### Crystals of space group P1 that contain bromine: lattice parameter a, minimum direct gap and lattice parameter b

What follows are calculated lattice parameter a, minimum direct gap and lattice parameter b for 6 crystals of space group P1 that contain bromine. I did the calculations in VASP 6.6.1 at the PBE+D3(BJ) level.

| crystal | a (Å) | minimum direct gap (eV) | b (Å) |
|---|---|---|---|
| HfTiBr5Cl3 | 6.201 | 1.79 | 6.3596 |
| Zr2Br3Cl5 | 6.310 | 3.09 | 6.4927 |
| YTaBr2Cl6 | 6.335 | 1.70 | 6.3564 |
| Zr2Br5Cl3 | 6.368 | 2.82 | 6.5005 |
| YTaBr7Cl | 6.501 | 1.54 | 6.5491 |
| Be4I5Br3 | 6.865 | 4.38 | 6.8860 |

The lattice parameter a ranges from 6.201 Å for HfTiBr5Cl3 up to 6.865 Å for Be4I5Br3. I see a general trend: a larger lattice parameter a usually comes with a larger lattice parameter b. An exception I noticed is YTaBr2Cl6: its lattice parameter a of 6.335 Å is above the 6.201 Å of HfTiBr5Cl3, but its lattice parameter b, 6.3564 Å, is smaller than the 6.3596 Å I get for HfTiBr5Cl3.